### Crystals of space group R3, calculated bulk modulus, mean nearest-neighbour distance and elastic constant C33

The table lists bulk modulus, mean nearest-neighbour distance and elastic constant C33 for 9 crystals of space group R3. All values were calculated at the GFN1-xTB level with tblite.

| crystal | bulk modulus (GPa) | mean nearest-neighbour distance (Å) | C33 (GPa) |
|---|---|---|---|
| In7As6P | 55 | 2.6134 | 78.9 |
| AlGa7Sb2As6 | 56 | 2.4845 | 106.3 |
| AlGa5As6 | 54 | 2.4645 | 116.9 |
| Ge7Sn5 | 67 | 2.5229 | 134.4 |
| Al5InAsP5 | 68 | 2.4065 | 136.2 |
| Si6Ge7Sn | 76 | 2.4661 | 137.7 |
| Co6NiPtSi8 | 155 | 2.3706 | 192.3 |
| YAl2Ga5O12 | 127 | 1.9116 | 197.8 |
| Co3PdSi4 | 163 | 2.4095 | 210.4 |

Crystals with a higher elastic constant C33 mostly have a higher bulk modulus as well. AlGa5As6 breaks the pattern when set beside In7As6P. Its elastic constant C33 is higher (116.9 GPa against 78.9 GPa). Its bulk modulus, however, is lower (54 GPa against 55 GPa). Averaged over the 4 crystals that contain arsenic, the elastic constant C33 is 109.6 GPa. For the rest it is 174.5 GPa.